Each row is one of 18 niobium-doped crystals. The columns give distance to the site's neighbours and substitution energy. Every value was calculated with rVV10, using the unnamed code.

```
crystal,crystal structure,defect,mean distance to neighbours (Å),substitution energy (eV)
HfTe2,CdI2 type,"Nb-doped, cell of 27 atoms",2.88,1.47
W4Te7Se,P3m1,"Nb-doped, cell of 36 atoms",2.80,-1.08
Hf5Te3Se7,P3m1,"Nb-doped, cell of 45 atoms",2.77,1.61
TaMoTeSe3,P3m1,"Nb-doped, cell of 24 atoms",2.71,-0.52
Hf3TaTeSe7,P3m1,"Nb-doped, cell of 48 atoms",2.69,-0.21
Zr2TiSe4S2,P3m1,"Nb-doped, cell of 36 atoms",2.65,1.62
TaSe2,P6_3/mmc,"Nb-doped, cell of 24 atoms",2.64,-0.23
Ta2W2TeS7,P3m1,"Nb-doped, cell of 48 atoms",2.63,-0.87
InSe,P6_3/mmc,"Nb-doped, cell of 32 atoms",2.62,3.90
TiSe2,R-3m,"Nb-doped, cell of 36 atoms",2.62,0.95
Hf3Te2S4,P3m1,"Nb-doped, cell of 36 atoms",2.56,2.25
TaS2,R-3m,"Nb-doped, cell of 24 atoms",2.51,-0.04
VPt3S8,P-3m1,"Nb-doped, cell of 36 atoms",2.51,-0.82
ZrTiS4,P-3m1,"Nb-doped, cell of 24 atoms",2.50,1.64
SiS2,CdI2 type,"Nb-doped, cell of 27 atoms",2.48,-0.50
TiS2,CdI2 type,"Nb-doped, cell of 27 atoms",2.48,0.89
WS2,P6_3/mmc,"Nb-doped, cell of 24 atoms",2.47,-0.81
TaWO4,P-6m2,"Nb-doped, cell of 24 atoms",2.10,0.07
```

Knowing the substitution energy of a crystal here says little about its distance to the site's neighbours. For substitution energy, Nb-doped InSe leads with 3.90 eV. Nb-doped W4Te7Se comes last with -1.08 eV. The 4 crystals that contain tungsten have a mean substitution energy of -0.67 eV. The others average 0.86 eV. All defects are in the neutral state. Energies are given for exchange of atoms with the pure elements.